## Calculated mean nearest-neighbour distance, maximum zone-centre phonon frequency without LO shift and bulk modulus for crystals of space group Pm-3m that contain nitrogen

The table lists 13 crystals of space group Pm-3m that contain nitrogen with their mean nearest-neighbour distance, maximum zone-centre phonon frequency without LO shift and bulk modulus. I calculated all values with r2SCAN in the unnamed code.

| crystal | mean nearest-neighbour distance (Å) | max. phonon at Γ, no LO shift (cm⁻¹) | bulk modulus (GPa) |
|---|---|---|---|
| Y3MgN | 2.6419 | 327.9 | 75.19 |
| Y3CdN | 2.6113 | 351.2 | 86.19 |
| TiMo3N4 | 2.1505 | 445.1 | 336.14 |
| ZrIn3N4 | 2.3417 | 472.9 | 185.17 |
| Sc3InN | 2.4118 | 476.6 | 113.23 |
| ZrW3N4 | 2.1941 | 502.5 | 343.94 |
| ZrHf3N4 | 2.2704 | 520.5 | 278.47 |
| Sc3ZrN4 | 2.2581 | 542.1 | 229.38 |
| Sc3InN4 | 2.2715 | 546.2 | 205.67 |
| Sc3HfN4 | 2.2482 | 549.1 | 234.39 |
| Sc3TiN4 | 2.2115 | 578.0 | 231.92 |
| Ti4C3N | 2.1505 | 614.0 | 273.82 |
| Ti3InN4 | 2.1797 | 637.8 | 259.28 |

On the whole, a larger mean nearest-neighbour distance mostly comes with a lower bulk modulus here. I note an exception in ZrHf3N4 and Sc3TiN4. The mean nearest-neighbour distance is 2.2704 Å for ZrHf3N4 and 2.2115 Å for Sc3TiN4, and the bulk modulus is 278.47 GPa and 231.92 GPa, so the bulk modulus of ZrHf3N4 is higher. I find another exception in ZrW3N4 and Ti4C3N: ZrW3N4 has the larger mean nearest-neighbour distance of the two (2.1941 Å versus 2.1505 Å) and still shows a higher bulk modulus (343.94 GPa versus 273.82 GPa).